Here we have 9 crystals of space group R-3 that contain oxygen. Their density and volume per atom were computed with SevenNet-l3i5, using SevenNet.

| crystal | density (g/cm³) | volume per atom (Å³) |
|---|---|---|
| TaHO3 | 6.6 | 11.6 |
| AlCoO3 | 5.1 | 8.8 |
| Li8SnO6 | 3.3 | 9.1 |
| MoSiH2O6 | 4.7 | 7.9 |
| Lu2CdSiO6 | 8.2 | 11.9 |
| CaPtB2O6 | 5.3 | 11.0 |
| WSe3O12 | 6.0 | 10.6 |
| CdCoO3 | 6.5 | 11.2 |
| La2MgMoO6 | 6.3 | 13.0 |

- On the whole, the volume per atom follows the density: a crystal with a higher density usually has a larger volume per atom.
- The tendency does not hold for TaHO3 and La2MgMoO6. The density is 6.6 g/cm³ for TaHO3 and 6.3 g/cm³ for La2MgMoO6, while the volume per atom is 11.6 Å³ and 13.0 Å³ respectively, so the volume per atom of TaHO3 is smaller.
- To get the density, divide the mean atomic mass (in u) by the volume per atom (in Å³) and multiply by 1.6605. The result is in g/cm³.
- At one end of the volume per atom range we find La2MgMoO6 with 13.0 Å³, and at the other end MoSiH2O6 with 7.9 Å³.